**Formation energy, density and lattice parameter a for a set of crystals of space group P3m1 that contain carbon**

The 11 crystals of space group P3m1 that contain carbon in the table are listed with their formation energy, density and lattice parameter a. These were obtained from calculations with optB88-vdW in CP2K. Mean atomic masses are obtained from the formulas, independently of any calculation. Calculations of this kind do not show whether all of these crystals can be made. Some of them exist only on paper.

\begin{tabular}{lrrrr}
\hline
crystal & formation energy (eV/atom) & density (g/cm³) & mean atomic mass (u) & a (Å) \\
\hline
Si3Pb2C5 & 0.71 & 6.854 & 56 & 3.35 \\
WSiC2 & 0.20 & 8.315 & 59 & 3.11 \\
Ta2Si4Ge3C3 & 0.17 & 6.817 & 61 & 3.11 \\
Si3Sn2C5 & 0.38 & 4.933 & 38 & 3.30 \\
NbSi3C4 & -0.06 & 4.077 & 28 & 3.15 \\
GeSn6C5 & 0.88 & 6.285 & 70 & 3.71 \\
Si3Ge5Pb3C & 0.42 & 5.885 & 90 & 4.12 \\
Zr2NbCN2 & -1.50 & 7.243 & 53 & 3.25 \\
AlWC2 & 0.13 & 7.652 & 59 & 3.31 \\
WSi3C4 & 0.02 & 5.899 & 40 & 3.10 \\
TiTaCN & -1.03 & 9.729 & 64 & 3.06 \\
\hline
\end{tabular}

- In most cases, a crystal whose formation energy is higher also has a larger lattice parameter a.
- WSi3C4 and Zr2NbCN2 run against this tendency. WSi3C4 has the higher formation energy, 0.02 eV/atom against −1.50 eV/atom, but its lattice parameter a, 3.10 Å, is smaller than the 3.25 Å of Zr2NbCN2.
- The same deviation also occurs for WSiC2 and AlWC2. With 0.20 eV/atom, WSiC2 has the higher formation energy of the two (AlWC2: 0.13 eV/atom), yet its lattice parameter a of 3.11 Å is smaller than the 3.31 Å of AlWC2.